## Density and mean nearest-neighbour distance for a set of crystals that contain caesium

Calculations with SevenNet-l3i5+D3(BJ) in SevenNet 0.13.0 gave the density and mean nearest-neighbour distance of 18 crystals that contain caesium, which are listed here.

| crystal | structure | density (g/cm³) | mean nearest-neighbour distance (Å) |
|---|---|---|---|
| Cs2CdS2O6 | R-3m | 4.503 | 1.91 |
| CsNaI2O8 | R-3m | 4.006 | 1.95 |
| Cs2CdSeSO6 | R3m | 4.771 | 1.98 |
| Cs2ZnCdO3 | Pc | 6.085 | 2.29 |
| Cs2NaScF6 | Fm-3m | 4.246 | 2.30 |
| CsGeCl3 | R3m | 3.318 | 2.70 |
| Cs2NbCuSe4 | Fddd | 4.728 | 2.74 |
| Cs3NiCl5 | I4/mcm | 3.482 | 2.77 |
| Cs3ZnCl5 | I4/mcm | 3.472 | 2.82 |
| Cs2O | R-3m | 4.539 | 2.87 |
| Cs2SnPbBr3Cl3 | Pm | 4.266 | 3.00 |
| Cs2SnI4Br2 | I4/mmm | 4.728 | 3.06 |
| Cs2TlBiBr6 | Fm-3m | 4.574 | 3.15 |
| Cs2Sn2I3Br3 | Cmmm | 4.372 | 3.16 |
| CsK3Cl4 | R-3m | 2.445 | 3.18 |
| CsRbBr2 | P4/mmm | 4.160 | 3.66 |
| Cs3I2Br | C2/m | 4.503 | 3.81 |
| CsI | CsCl type | 4.549 | 3.95 |

In these data, the density gives no clear indication of the mean nearest-neighbour distance. Cs2O and Cs3I2Br match closely in density (4.539 g/cm³, 4.503 g/cm³) but not in mean nearest-neighbour distance (2.87 Å, 3.81 Å).

Some of these crystals exist only on paper, and calculations of this type do not tell whether all of them can be made.